### Table of computed maximum gap near the Fermi level, distance to the site's neighbours and change in volume per atom for chlorine-doped crystals

For 13 chlorine-doped crystals, the maximum gap near the Fermi level, distance to the site's neighbours and change in volume per atom given here were obtained from calculations with PBE, performed in VASP.

| crystal | crystal structure | defect | max. gap near the Fermi level (eV) | mean distance to neighbours (Å) | change in volume (%) |
|---|---|---|---|---|---|
| La2O3 | P-3m1 | Cl-doped, cell of 30 atoms | 3.6 | 2.761 | 4.0 |
| Mg2SeS | F-43m | Cl-doped, cell of 32 atoms | 2.5 | 2.694 | 1.8 |
| BaSr2Ti3O9 | P-3m1 | Cl-doped, cell of 30 atoms | 1.7 | 2.442 | 4.4 |
| HfSnO4 | Cmmm | Cl-doped, cell of 24 atoms | 1.7 | 2.529 | 6.4 |
| Ca2TeSe | R-3m | Cl-doped, cell of 28 atoms | 1.6 | 3.129 | -0.6 |
| Zn2SeS | R3m | Cl-doped, cell of 28 atoms | 1.4 | 2.636 | 2.0 |
| In2IBr | Amm2 | Cl-doped, cell of 24 atoms | 1.2 | 2.827 | -0.4 |
| MgZnO2 | P-6m2 | Cl-doped, cell of 32 atoms | 1.1 | 2.374 | 5.6 |
| TeO3 | R-3c | Cl-doped, cell of 32 atoms | 0.8 | 2.401 | 5.3 |
| TlAgSe | Pnma | Cl-doped, cell of 24 atoms | 0.7 | 3.058 | 1.6 |
| CdTe | zinc blende | Cl-doped, cell of 32 atoms | 0.5 | 2.934 | 0.3 |
| SiSn3O8 | Cmmm | Cl-doped, cell of 24 atoms | 0.5 | 2.438 | 9.7 |
| Cd2TeSe | P-4m2 | Cl-doped, cell of 32 atoms | 0.4 | 2.931 | 1.4 |

In general, the distance to the site's neighbours tends to be smaller where the change in volume per atom is larger. One deviation concerns Cl-doped TlAgSe and Cl-doped In2IBr. The change in volume per atom is larger for Cl-doped TlAgSe, at 1.6 % against -0.4 %, but the distance to the site's neighbours of Cl-doped TlAgSe, 3.058 Å, is larger than that of Cl-doped In2IBr, 2.827 Å.